## Films that contain lithium: ionisation energy, electron affinity and band gap

This table lists the ionisation energy, electron affinity and band gap of 10 films that contain lithium. All values were calculated with PBEsol in SIESTA. All crystal structures were first relaxed with PBE, and the calculations were then done on those structures.

| crystal | crystal structure | film | ionisation energy (eV) | electron affinity (eV) | band gap (eV) |
|---|---|---|---|---|---|
| LiP5(100) | Pna2_1 | 5.3 Å | 4.4 | 3.778 | 0.64 |
| KLi2PS4(100) | I-42m | 9.8 Å | 5.6 | 3.068 | 2.56 |
| LiAgF2(100) | Pmn2_1 | 7.8 Å | 5.9 | 4.707 | 1.20 |
| Li3AgBrCl3(100) | I4mm | 10.3 Å | 5.9 | 3.113 | 2.79 |
| Li2ZrO3(010) | C2/c | 4.5 Å | 4.6 | 2.929 | 1.68 |
| Li2CO3(001) | C2/c | 11.5 Å | 6.2 | 1.143 | 5.04 |
| Rb2LiFeF6(11-20) | P-3m1 | 12.1 Å | 5.7 | 4.814 | 0.93 |
| LiBC(11-20) | P6_3/mmc | 8.2 Å | 4.5 | 3.383 | 1.16 |
| Li2TaNbO6(11-20) | R-3 | 7.8 Å | 6.8 | 4.204 | 2.59 |
| LiTaO3(0001) | R-3 | 4.8 Å | 6.6 | 2.242 | 4.38 |

The highest ionisation energy here is that of Li2TaNbO6(11-20), 6.8 eV, and the lowest is that of LiP5(100), 4.4 eV. Across the table, a higher ionisation energy tends to go with a larger band gap. LiAgF2(100) and KLi2PS4(100) are an example where the tendency fails: the ionisation energy of LiAgF2(100) is higher (5.9 eV against 5.6 eV), and still its band gap, 1.20 eV, is smaller than the 2.56 eV found for KLi2PS4(100).